We start with a table of 15 gallium-doped crystals. Its columns show the distance to the site's neighbours and substitution energy, each calculated with the unnamed plane-wave code at the PBEsol level.

| crystal | crystal structure | defect | mean distance to neighbours (Å) | substitution energy (eV) |
|---|---|---|---|---|
| Cd2SiGeO6 | R3 | Ga-doped, cell of 40 atoms | 1.987 | 4.48 |
| MgZnO2 | R-3m | Ga-doped, cell of 32 atoms | 2.067 | 0.88 |
| ZnCu2GeS4 | I-42m | Ga-doped, cell of 40 atoms | 2.285 | -0.74 |
| ZnAg2GeSe4 | I-4 | Ga-doped, cell of 40 atoms | 2.415 | -0.42 |
| Al2In5P7 | R3m | Ga-doped, cell of 42 atoms | 2.425 | 0.40 |
| ZnSnAs2 | I-42d | Ga-doped, cell of 32 atoms | 2.467 | -0.07 |
| FeNi3 | Cu3Au type | Ga-doped, cell of 32 atoms | 2.502 | -0.35 |
| Pt2MoSi3 | Pmc2_1 | Ga-doped, cell of 24 atoms | 2.624 | 0.31 |
| ZrTi3Si8 | Amm2 | Ga-doped, cell of 36 atoms | 2.626 | 0.09 |
| Mn3Sn | P6_3/mmc | Ga-doped, cell of 24 atoms | 2.626 | -0.17 |
| MoSi2 | P6_222 | Ga-doped, cell of 27 atoms | 2.633 | 0.33 |
| Fe2CoPd | P4/mmm | Ga-doped, cell of 32 atoms | 2.645 | -1.06 |
| Co3Ru2Si5 | P4/mmm | Ga-doped, cell of 40 atoms | 2.656 | 2.99 |
| ZnCdHgTe3 | P3m1 | Ga-doped, −2.4% biaxial strain in the (0001) plane, cell of 24 atoms | 2.678 | 0.23 |
| Ti8Si7Ge | Pmmm | Ga-doped, cell of 32 atoms | 2.738 | 0.23 |

If you compare the distance to the site's neighbours with the substitution energy, you will not find any clear pattern here. Compare Ga-doped Co3Ru2Si5 with Ga-doped ZnCdHgTe3. Their distance to the site's neighbours is almost identical, at 2.656 Å and 2.678 Å, yet the substitution energy is 2.99 eV for Ga-doped Co3Ru2Si5 and 0.23 eV for Ga-doped ZnCdHgTe3.

The defect energies are for neutral defects, with atoms exchanged with the pure elements.